## Films with (100) faces: electron affinity, band gap and ionisation energy

The table lists 15 films with (100) faces with their electron affinity, band gap and ionisation energy. All values were calculated with revPBE in SIESTA. Before these calculations, all structures had been relaxed with PBEsol.

```
crystal	crystal structure	film	electron affinity (eV)	band gap (eV)	ionisation energy (eV)
HfO2(100)	P4_2/nmc	8.9 Å	1.349	3.448	4.8
TiWO4(100)	Imm2	8.0 Å	2.937	0.204	3.1
Si2GeC(100)	Pmn2_1	10.1 Å	4.384	0.298	4.7
Pb4TeSe3(100)	C2/m	7.1 Å	4.577	0.326	4.9
InHO2(100)	Pmn2_1	6.6 Å	4.622	1.877	6.5
In5Bi2P3(100)	I-4m2	8.8 Å	3.786	0.281	4.1
Ga2O3(100)	C2/m	11.9 Å	4.538	2.321	6.9
Zr2SeO3(100)	–	10 Å, Se at the surface	4.862	0.736	5.6
ZrTiO4(100)	C2/m	10.1 Å	3.545	1.973	5.5
ZnBeGeSnP4(100)	I-4	13.5 Å	4.599	0.151	4.7
MgGeO3(100)	C2/m	6.2 Å	3.894	3.736	7.6
BaScIO2(100)	Cmcm	6.0 Å	3.037	2.551	5.6
Sr2HfSnO6(100)	I4/m	8.5 Å	2.963	2.556	5.5
HfSiO4(100)	P4/nbm	10.1 Å	3.242	4.053	7.3
ZrO2(100)	P2_1/c	15.2 Å	3.454	3.446	6.9
```

The band gap ranges from 0.151 eV for ZnBeGeSnP4(100) to 4.053 eV for HfSiO4(100). As a rule, the ionisation energy is higher where the band gap is larger. The rule does not always hold.

Among the departures from this tendency is HfO2(100). Its band gap of 3.448 eV exceeds the 1.877 eV of InHO2(100), whereas its ionisation energy (4.8 eV) is lower than the 6.5 eV found for InHO2(100). Compare HfO2(100) with ZrO2(100). Their band gap is close, 3.448 eV and 3.446 eV. But the ionisation energy is 4.8 eV for HfO2(100) and 6.9 eV for ZrO2(100). The mean band gap is 2.446 eV for the 11 crystals that contain oxygen, and 0.264 eV for the rest.